Calculated density, mean nearest-neighbour distance and band gap of crystals that contain aluminium

The table below lists the density, mean nearest-neighbour distance and band gap of 7 crystals that contain aluminium, as calculated with PBE+D3 in CP2K. The column giving the mean atomic mass follows from the formula and therefore carries no computational uncertainty. As a rule, the band gaps obtained with PBE+D3 are smaller than measured band gaps.

```json
[
  {"crystal": "AlGa5PN5", "structure": "P3m1", "mean atomic mass (u)": 40, "density (g/cm³)": 5.1, "mean nearest-neighbour distance (Å)": 2.00, "band gap (eV)": 0.00},
  {"crystal": "CaAl2In2", "structure": "Imm2", "mean atomic mass (u)": 65, "density (g/cm³)": 4.4, "mean nearest-neighbour distance (Å)": 2.84, "band gap (eV)": 0.00},
  {"crystal": "AlB5As6", "structure": "P-62m", "mean atomic mass (u)": 44, "density (g/cm³)": 3.7, "mean nearest-neighbour distance (Å)": 2.00, "band gap (eV)": 0.44},
  {"crystal": "AlInAs2", "structure": "P-4m2", "mean atomic mass (u)": 73, "density (g/cm³)": 4.7, "mean nearest-neighbour distance (Å)": 2.52, "band gap (eV)": 0.57},
  {"crystal": "Al3GaAs2P2", "structure": "Pm", "mean atomic mass (u)": 45, "density (g/cm³)": 3.4, "mean nearest-neighbour distance (Å)": 2.40, "band gap (eV)": 1.25},
  {"crystal": "AlH3", "structure": "Fd-3m", "mean atomic mass (u)": 8, "density (g/cm³)": 1.1, "mean nearest-neighbour distance (Å)": 1.71, "band gap (eV)": 3.23},
  {"crystal": "AlBN2", "structure": "P3m1", "mean atomic mass (u)": 16, "density (g/cm³)": 3.3, "mean nearest-neighbour distance (Å)": 1.66, "band gap (eV)": 4.09}
]
```

For most pairs of crystals in the table, the one with the higher mean atomic mass also has the larger mean nearest-neighbour distance. AlInAs2 and CaAl2In2 illustrate that the relation is not strict: AlInAs2 has the higher mean atomic mass of the two (73 u against 65 u), yet the smaller mean nearest-neighbour distance (2.52 Å against 2.84 Å). The largest mean nearest-neighbour distance in the table belongs to CaAl2In2 (2.84 Å), the smallest to AlBN2 (1.66 Å).